For 12 crystals that contain aluminium, the table gives density and volume per atom. The values come from PBEsol calculations run in VASP 6.6.1. Only the mean atomic mass is not calculated. It is fixed by the formula.

| crystal | mean atomic mass (u) | density (g/cm³) | volume per atom (Å³) |
|---|---|---|---|
| Al3Sb2As (Cm) | 66.56 | 4.08 | 27.07 |
| Al4CuAu (I422) | 61.41 | 6.42 | 15.87 |
| AlIn2AsN2 (P3m1) | 59.93 | 5.85 | 17.02 |
| Al3NiCuRu (P4mm) | 50.71 | 6.65 | 12.66 |
| Mn3Al (Cu3Au type) | 47.95 | 6.87 | 11.59 |
| Al2CoCu (Pmn2_1) | 44.11 | 5.99 | 12.23 |
| Al2GaBiO6 (R3) | 42.87 | 6.98 | 10.19 |
| MnAl (CsCl type) | 40.96 | 5.50 | 12.37 |
| Rb4Al3GaO8 (P-4m2) | 38.78 | 3.85 | 16.72 |
| ScTiAl2O6 (R3) | 24.28 | 4.18 | 9.64 |
| Al7GaN8 (Cm) | 23.17 | 3.64 | 10.57 |
| Al4GaBN6 (P3m1) | 22.71 | 3.81 | 9.89 |

On the whole, mean atomic mass follows volume per atom: where the volume per atom is larger, the mean atomic mass tends to be higher. Rb4Al3GaO8 and Mn3Al go against this: Rb4Al3GaO8 has the larger volume per atom of the two (16.72 Å³ against 11.59 Å³), yet its mean atomic mass is lower, 38.78 u against 47.95 u. Volume per atom ranges from 9.64 Å³ for ScTiAl2O6 up to 27.07 Å³ for Al3Sb2As. The volume per atom barely separates AlIn2AsN2 (17.02 Å³) from Rb4Al3GaO8 (16.72 Å³), whereas the mean atomic mass does: 59.93 u against 38.78 u.